Calculated maximum atomic spin moment and density of states near the Fermi level of point defects in crystals that contain vanadium

Using VASP at the r2SCAN+rVV10 level, we have calculated the maximum atomic spin moment and density of states near the Fermi level of 12 point defects in crystals that contain vanadium. The results are collected in the table below. The calculations employ structures relaxed in advance with PBE+D3(BJ).

| crystal | crystal structure | defect | max. spin moment of an atom (μB) | DOS within 0.4 eV of the Fermi level (states/eV per atom) |
|---|---|---|---|---|
| VWTe2S2 | P-6m2 | Se-doped, cell of 24 atoms | 0.936 | 0.29 |
| VMoSe2S2 | P3m1 | H interstitial, cell of 25 atoms | 0.902 | 0.14 |
| V2SeS3 | P3m1 | Br-doped, cell of 24 atoms | 0.999 | 0.25 |
| VW2MoS8 | P3m1 | 3.12% Sb | 0.960 | 0.20 |
| VS2 | CdI2 type | 12.5% Sb | 1.182 | 0.47 |
| VCrS4 | P-6m2 | Cr-on-V antisite, cell of 24 atoms | 1.641 | 0.25 |
| VPBr | P6_3mc | Se-doped, cell of 24 atoms | 0.766 | 0.42 |
| VW3S8 | P-6m2 | 11.1% Bi | 0.982 | 0.19 |
| VWSe2S2 | P3m1 | S-on-V antisite, cell of 24 atoms | 0.516 | 0.25 |
| VWS4 | P-6m2 | Ga-doped, cell of 24 atoms | 0.987 | 0.27 |
| NbVW2S8 | Pmm2 | V-on-W antisite (site 2 of 2), cell of 24 atoms | 1.194 | 0.28 |
| VMoSe4 | P-6m2 | Bi-doped, cell of 24 atoms | 1.208 | 0.41 |

The data provide no clear evidence of a correlation between the density of states near the Fermi level and the maximum atomic spin moment. Values of the maximum atomic spin moment range from 0.516 μB for the S-on-V antisite in VWSe2S2 to 1.641 μB for the Cr-on-V antisite in VCrS4.